**Band gap and electron affinity calculated for films that contain sodium**

For 16 films that contain sodium, the band gap and electron affinity were computed at the LDA level with SIESTA 5.4.2. The results are collected in the table. Structural relaxation was carried out in advance with PBEsol.

```
crystal,crystal structure,film,band gap (eV),electron affinity (eV)
NaBH4(001),P4_2/nmc,14.5 Å,5.92,0.94
K4NaCl5(010),Immm,6.2 Å,5.16,1.07
NaLi2H3(10-10),P-3m1,7.9 Å,2.32,1.21
NaSi2N3(110),Cmc2_1,9.5 Å,3.27,1.32
CsNa3O2(100),C2/m,20.1 Å,1.30,1.39
K3Na2Cl5(100),Immm,8.3 Å,4.29,1.43
Na2PS3(110),C2/m,16.7 Å,2.68,2.13
NaLi5P2(11-20),P3m1,6.5 Å,0.93,2.29
Na2SO4(010),Fddd,9.8 Å,4.37,2.32
NaPN2(110),I-42d,8.8 Å,2.85,2.53
NaNbO3(11-20),R3c,5.5 Å,3.24,2.69
NaAgBrCl(11-20),R3m,4.1 Å,2.82,3.17
Na3LiS4(11-20),P-6m2,10.8 Å,1.00,3.22
NaLiS2(010),C2/m,11.4 Å,0.95,3.76
Na2CdSnTe4(100),I-42m,4.1 Å,1.22,4.29
NaLiSb2Se4(010),Cm,11.5 Å,0.44,4.53
```

Of all entries, the electron affinity is largest for NaLiSb2Se4(010) (4.53 eV) and smallest for NaBH4(001) (0.94 eV). The band gap is mostly smaller where the electron affinity is larger. Against this trend, the band gap of Na2SO4(010) (4.37 eV) is larger than that of NaLi2H3(10-10) (2.32 eV), even though the electron affinity of Na2SO4(010) (2.32 eV) is larger than that of NaLi2H3(10-10) (1.21 eV). Although NaLi5P2(11-20) and Na2SO4(010) have almost equal electron affinities, 2.29 eV and 2.32 eV, their band gaps are clearly different, at 0.93 eV and 4.37 eV.